Calculated mean nearest-neighbour distance and density of states near the Fermi level for films that contain antimony

The table holds calculated mean nearest-neighbour distance and density of states near the Fermi level for 10 films that contain antimony. All runs used PBEsol in VASP.

| crystal | crystal structure | film | mean nearest-neighbour distance (Å) | DOS within 0.2 eV of the Fermi level (states/eV per atom) |
|---|---|---|---|---|
| GaPt2Sb(100) | Pmn2_1 | 7.6 Å | 2.5058 | 0.390 |
| Ni3Sn2Sb2(001) | C2/m | 15.3 Å | 2.5563 | 0.510 |
| CaPd2SbAs(100) | – | 9 Å, Sb at the surface | 2.6044 | 0.509 |
| Sc2TaPd2Sb(110) | – | 9 Å, Ta at the surface | 2.6289 | 0.788 |
| NaMnSb(100) | P4/nmm | 4.3 Å | 2.7305 | 0.637 |
| TaSb2(001) | C2/m | 21.4 Å | 2.8252 | 0.315 |
| Sb3As(0001) | – | 15 Å, As at the surface | 2.8643 | 0.162 |
| GaInSb2(010) | Cm | 5.7 Å | 2.9080 | 0.391 |
| CaSb2(010) | Cmcm | 4.3 Å | 2.9330 | 0.842 |
| Ba2BiSb2(001) | Immm | 10.0 Å | 3.2942 | 0.514 |

The largest mean nearest-neighbour distance in the table belongs to Ba2BiSb2(001), at 3.2942 Å, and the smallest to GaPt2Sb(100), at 2.5058 Å. Sorting by mean nearest-neighbour distance does not bring the density of states near the Fermi level into any recognisable order. GaInSb2(010) and CaSb2(010) have nearly the same mean nearest-neighbour distance (2.9080 Å and 2.9330 Å), but clearly different densities of states near the Fermi level: 0.391 states/eV per atom and 0.842 states/eV per atom.